**Calculated formation energy, volume per atom and density for crystals that contain sulfur**

For 7 crystals that contain sulfur, the table gives the formation energy, volume per atom and density as calculated with PBEsol using VASP.

```
crystal    structure  formation energy (eV/atom)  volume per atom (Å³)  density (g/cm³)
Sb2S5           C2/m                       0.062                22.820              4.2
AuBiSeS          R3m                      -0.114                22.077              9.7
CdHg2Te2S       P3m1                      -0.215                31.301              7.1
W2SeS6O3        Cmmm                      -0.353                21.178              4.5
GaIn2S3        P-3m1                      -0.443                20.695              5.3
KLiH2S2        P-4m2                      -0.643                19.404              1.6
Mg4CuS5       I4/mmm                      -1.173                16.697              3.2
```

Crystals with a higher formation energy tend to have a larger volume per atom, though not in every case. Compared with CdHg2Te2S, Sb2S5 has the higher formation energy (0.062 eV/atom against -0.215 eV/atom) and still the smaller volume per atom (22.820 Å³ against 31.301 Å³). At 31.301 Å³, the volume per atom of CdHg2Te2S is the largest in the table. That of Mg4CuS5, at 16.697 Å³, is the smallest.